For 16 crystals of three elements, the table gives the minimum direct gaps. These are calculated values, obtained with G0W0@PBE in VASP. The atomic positions and cell shapes come from an earlier relaxation with PBEsol. Unlike the other columns, the mean atomic mass needs no calculation of this kind, since the formula alone fixes it.

| crystal | structure | minimum direct gap (eV) | mean atomic mass (u) |
|---|---|---|---|
| GaBO3 | R-3c | 6.573 | 25.7 |
| SiGeO4 | Pmn2_1 | 5.384 | 27.5 |
| ZnBeS2 | P-4m2 | 4.411 | 34.6 |
| LiNbO3 | R-3c | 3.853 | 29.6 |
| KNbO3 | P4mm | 3.748 | 36.0 |
| Ga3AlN4 | Pm | 3.682 | 36.5 |
| In2Ge2O7 | C2/m | 3.663 | 44.3 |
| AlInO3 | Imma | 3.502 | 38.0 |
| AlGa5N6 | Cm | 3.491 | 38.3 |
| Si5SnC6 | P31m | 3.196 | 27.6 |
| TiSeS | I2_12_12_1 | 2.633 | 53.0 |
| NbCu3Se4 | P-43m | 2.436 | 74.9 |
| SrHfS3 | P4mm | 2.106 | 72.5 |
| TaSbO4 | Cmmm | 1.423 | 61.1 |
| Y2GaN3 | I4/mmm | 1.259 | 48.3 |
| LaPtSb | half-Heusler | 0.796 | 151.9 |

The minimum direct gap ranges from 0.796 eV for LaPtSb up to 6.573 eV for GaBO3. If we compare two crystals, the one with the higher mean atomic mass will in most cases have the smaller minimum direct gap. Ga3AlN4 and Si5SnC6 go against this. Although Ga3AlN4 has the higher mean atomic mass of the two (36.5 u and 27.6 u), its minimum direct gap of 3.682 eV is larger than the 3.196 eV of Si5SnC6.